## Films with (10-10) faces: net spin moment per atom, work function, mean nearest-neighbour distance and surface energy

For 10 films with (10-10) faces, the table gives the net spin moment per atom, work function, mean nearest-neighbour distance and surface energy as calculated with PBE in the unnamed code.

| crystal | crystal structure | film | net moment per atom (μB) | work function (eV) | mean nearest-neighbour distance (Å) | surface energy (J/m²) |
|---|---|---|---|---|---|---|
| Co3Mo(10-10) | P6_3/mmc | 13.3 Å | 0.35 | 4.600 | 2.467 | 2.799 |
| TaCo2(10-10) | P6_3/mmc | 4.1 Å | 0.32 | 4.115 | 2.418 | 2.779 |
| Ni(10-10) | hcp | 12.9 Å | 0.67 | 4.938 | 2.453 | 1.970 |
| FePt(10-10) | R-3m | 4.7 Å | 1.73 | 4.922 | 2.519 | 1.799 |
| Mn3Ga2InNi6(10-10) | P-3m1 | 7.2 Å | 1.09 | 4.400 | 2.436 | 1.639 |
| FePd(10-10) | R-3m | 4.7 Å | 1.68 | 4.578 | 2.493 | 1.576 |
| NiPd5(10-10) | P-3m1 | 7.2 Å | 0.40 | 4.953 | 2.628 | 1.555 |
| NiAu(10-10) | R-3m | 5.7 Å | 0.30 | 5.058 | 2.537 | 1.085 |
| Mn3CdTe4(10-10) | P-3m1 | 11.0 Å | 1.58 | 4.708 | 2.832 | 0.323 |
| MnPtTe2(10-10) | P-3m1 | 14.8 Å | 1.02 | 4.649 | 2.771 | 0.253 |

At the top of the range for net spin moment per atom stands FePt(10-10) with 1.73 μB. At the bottom stands NiAu(10-10) with 0.30 μB. In this table, mean nearest-neighbour distance and net spin moment per atom show no clear relation.